# Computed static permittivity and Poisson's ratio for crystals of three elements

Below are static permittivity and Poisson's ratio for 11 crystals of three elements. All numbers come from our own PBEsol calculations in the unnamed plane-wave code.

```
crystal            static relative permittivity  Poisson's ratio
NaLi2C3 (Imm2)                                7            0.289
GaCuO2 (P6_3/mmc)                            11            0.334
Al3As2P (P3m1)                               11            0.271
AlGa2P3 (I-4m2)                              12            0.254
YGaN2 (P3m1)                                 14            0.368
MgZr2O5 (Cmcm)                               14            0.324
Ca4Cl5F3 (Pm)                                14            0.317
Sr2SiO4 (I4/mmm)                             17            0.247
AlGaS3 (R-3)                                 20            0.318
TiSiC2 (R3m)                                 20            0.348
Ba4SrO5 (I4/m)                               89            0.284
```

Among these crystals, YGaN2 shows the highest Poisson's ratio (0.368), while Sr2SiO4 shows the lowest (0.247). The static permittivity does not follow the Poisson's ratio in any clear way here.